## Computed effective hole masses in a set of crystals that contain gallium

Listed here are 13 crystals that contain gallium together with their effective hole masses. The values were computed with LDA in GPAW. Before these calculations, the structures were relaxed with r2SCAN, which is not the method used here. Unlike the other columns, the mean atomic mass was not calculated but derived from the formula.

```
crystal,structure,hole mass (mₑ),mean atomic mass (u)
Al5GaN6,P31m,0.69,24.1
Al2Ga2SbAs2P,Aem2,0.15,62.0
AlGaInBP4,Pm,0.24,43.3
AlGa3SbP3,Pmm2,0.18,56.4
Al2Ga4As3P3,Pm,0.17,54.2
Ga4As3P,Cm,0.11,66.8
AlGa5N6,R3,0.48,38.3
AlGa2As3,Cm,0.10,65.2
GaB5As6,Pmm2,0.28,47.8
Al2Ga2SbAs2P,Ama2,0.15,62.0
Al2Ga4As3P3,P3m1,0.20,54.2
YGaIn2N4,Pm,1.94,55.5
Ga6AsP5,C222,0.18,54.0
```

In general, the mean atomic mass is lower where the effective hole mass is larger. One departure from this concerns YGaIn2N4 and AlGaInBP4. Although the effective hole mass of YGaIn2N4 is larger, at 1.94 mₑ against 0.24 mₑ, its mean atomic mass is higher, at 55.5 u against 43.3 u.

A mean effective hole mass of 1.04 mₑ is found for the 3 crystals that contain nitrogen, and one of 0.18 mₑ for the others. The effective hole mass ranges from 0.10 mₑ for AlGa2As3 to 1.94 mₑ for YGaIn2N4.